### Table of surface energy and work function for films with (11-20) faces

For 10 films with (11-20) faces, surface energy and work function were computed using PBEsol in Quantum ESPRESSO, and the results are collected below.

| crystal | crystal structure | film | surface energy (J/m²) | work function (eV) |
|---|---|---|---|---|
| WP(11-20) | WC type | 6.4 Å | 2.599 | 4.67 |
| NaRhO2(11-20) | R-3m | 6.2 Å | 1.894 | 3.69 |
| SiC(11-20) | NiAs type | 5.7 Å | 1.866 | 6.21 |
| Ag3Pd(11-20) | P-6m2 | 7.1 Å | 1.355 | 4.40 |
| Y(11-20) | hcp | 3.6 Å | 1.199 | 2.84 |
| ZnCdNiSn(11-20) | P3m1 | 4.2 Å | 0.953 | 4.31 |
| Si2GeC(11-20) | R3m | 6.7 Å | 0.768 | 4.54 |
| AlAu2Sn(11-20) | P-6m2 | 4.1 Å | 0.723 | 4.56 |
| Pb5TeSe2S2(11-20) | R-3m | 6.5 Å | 0.578 | 4.31 |
| Bi(11-20) | R-3m | 11.3 Å | 0.446 | 4.28 |

No clear relation between surface energy and work function shows up in this table. With surface energies of 1.894 J/m² and 1.866 J/m², NaRhO2(11-20) and SiC(11-20) are close, but their work functions of 3.69 eV and 6.21 eV are not. Between Y(11-20) (2.84 eV) and SiC(11-20) (6.21 eV) lies the whole spread of work function in this table.